Calculated maximum atomic spin moments for crystals of space group P-3m1

Calculations with HSE06 in VASP were carried out for 7 crystals of space group P-3m1, and the resulting maximum atomic spin moments are collected in the table. All structures were relaxed with r2SCAN+rVV10 before these calculations were carried out. The column with the mean atomic mass is derived from the formula, not from the calculated results.

<table>
<tr><th>crystal</th><th>mean atomic mass (u)</th><th>max. spin moment of an atom (μB)</th></tr>
<tr><td>ReWTe4</td><td>146.74</td><td>1.143</td></tr>
<tr><td>NiH2O2</td><td>18.54</td><td>1.728</td></tr>
<tr><td>CoH2O2</td><td>18.59</td><td>2.742</td></tr>
<tr><td>Ga2Fe2Te5</td><td>98.79</td><td>3.544</td></tr>
<tr><td>Ga2Fe2Se5</td><td>71.78</td><td>3.593</td></tr>
<tr><td>Ga2Fe2S5</td><td>45.72</td><td>3.599</td></tr>
<tr><td>Ga2Fe2O5</td><td>36.79</td><td>3.706</td></tr>
</table>

Of all entries, Ga2Fe2O5 has the largest maximum atomic spin moment, at 3.706 μB, while ReWTe4 has the smallest maximum atomic spin moment, at 1.143 μB. When mean atomic mass is compared with maximum atomic spin moment, no clear pattern is found for these crystals. A mean maximum atomic spin moment of 3.611 μB is obtained for the 4 crystals that contain gallium, compared with 1.871 μB for the others.